Surface energy and density of states near the Fermi level of films that contain ruthenium, calculated

Calculated values of surface energy and density of states near the Fermi level follow for 13 films that contain ruthenium. Method: PBEsol. Program: unnamed code.

| crystal | crystal structure | film | surface energy (J/m²) | DOS within 0.2 eV of the Fermi level (states/eV per atom) |
|---|---|---|---|---|
| RuO3(11-20) | P6_322 | 7.1 Å | 0.8 | 0.560 |
| RuWO4(010) | Cmmm | 6.8 Å | 1.2 | 0.541 |
| Mn2PtRuP2(100) | Pmn2_1 | 7.3 Å | 1.7 | 0.695 |
| Al4CuRu(100) | I422 | 5.9 Å | 1.9 | 0.685 |
| NiRuGe2(001) | P2_1 | 14.2 Å | 2.2 | 0.534 |
| Sc3RuC4(100) | Immm | 8.2 Å | 2.3 | 0.588 |
| Al2NiRu(110) | P4/mmm | 4.2 Å | 2.3 | 0.854 |
| RuWN(100) | P4/nmm | 4.2 Å | 2.5 | 0.646 |
| Al2CoRu(110) | P4/mmm | 6.2 Å | 2.5 | 1.091 |
| Al3Ru4Mo(100) | I4/mmm | 8.5 Å | 2.7 | 0.736 |
| TiAlRu2(110) | P4/mmm | 6.4 Å | 2.7 | 0.862 |
| Rh2Ru5(100) | C2/m | 4.4 Å | 3.0 | 1.523 |
| CoRu(110) | P4/mmm | 10.8 Å | 3.2 | 1.601 |

The surface energy of CoRu(110) is the highest in the set (3.2 J/m²). The surface energy of RuO3(11-20) is the lowest (0.8 J/m²). In most cases, a higher density of states near the Fermi level goes with a higher surface energy. The trend fails for Mn2PtRuP2(100) and Sc3RuC4(100). Of the two, Mn2PtRuP2(100) has the higher density of states near the Fermi level, at 0.695 states/eV per atom against 0.588 states/eV per atom. Yet its surface energy of 1.7 J/m² is lower than the 2.3 J/m² of Sc3RuC4(100). With 0.541 states/eV per atom and 0.534 states/eV per atom, RuWO4(010) and NiRuGe2(001) match in density of states near the Fermi level. In surface energy they differ, at 1.2 J/m² and 2.2 J/m².